### Computed gap between filled and empty levels and maximum atomic spin moment of point defects in crystals that contain scandium

We calculate the gap between filled and empty levels and maximum atomic spin moment of 6 point defects in crystals that contain scandium with r2SCAN+rVV10, using the unnamed code, and collect the results in the table below. The crystal structures stem from an earlier relaxation with PBEsol.

| crystal | crystal structure | defect | gap between filled and empty levels (eV) | max. spin moment of an atom (μB) |
|---|---|---|---|---|
| Sc2Si2O7 | C2/m | Sc vacancy, cell of 32 atoms | 0.28 | 0.46 |
| ScAl3O6 | R3 | F-doped, cell of 40 atoms | 0.00 | 0.22 |
| ScTaPb2O6 | Amm2 | In-doped, cell of 40 atoms | 0.83 | 0.16 |
| SrSc2ZrO6 | Pmc2_1 | Sc interstitial, cell of 41 atoms | 0.33 | 0.25 |
| ScGaIn2O6 | R3 | Hg-doped, cell of 40 atoms | 0.00 | 0.15 |
| LuScSi2O7 | C2 | Lu interstitial, cell of 34 atoms | 0.34 | 0.15 |

Comparing the gap between filled and empty levels with the maximum atomic spin moment, we see no consistent pattern.